**Crystals that contain oxygen: band gaps**

Listed: band gaps of 15 crystals that contain oxygen, computed with AM05 in ABINIT. The geometries used here come from an earlier relaxation with PBE. The mean atomic mass is not a calculated result. It follows from the formula.

```
crystal,mean atomic mass (u),band gap (eV)
SnTeO4 (Cmmm),51.7,0.563
TiSiO4 (Cmmm),23.3,1.048
KNbO3 (cubic perovskite),36.0,1.478
BaTiO3 (cubic perovskite),46.6,1.682
SrTiO3 (cubic perovskite),36.7,1.779
PbSb2O6 (P-31m),60.7,1.932
GeO2 (I4_1/amd),34.9,1.981
NbPO5 (P4/nmm),29.1,3.237
GeO2 (P4_12_12),34.9,3.268
ZrO2 (I4_1/amd),41.1,3.849
ZrTiSi2O8 (P1),26.9,4.116
Y2Si2O7 (C2/m),31.5,4.903
SiO2 (rutile),20.0,5.006
SiO2 (P6_222),20.0,5.628
AlNO4 (I-4),17.5,5.740
```

A tendency is seen: as the mean atomic mass rises, the band gap mostly falls. Against this trend, the band gap of ZrO2 (3.849 eV) is larger than that of TiSiO4 (1.048 eV), even though the mean atomic mass of ZrO2 (41.1 u) is higher than that of TiSiO4 (23.3 u). The largest band gap is found for AlNO4 (5.740 eV), the smallest for SnTeO4 (0.563 eV).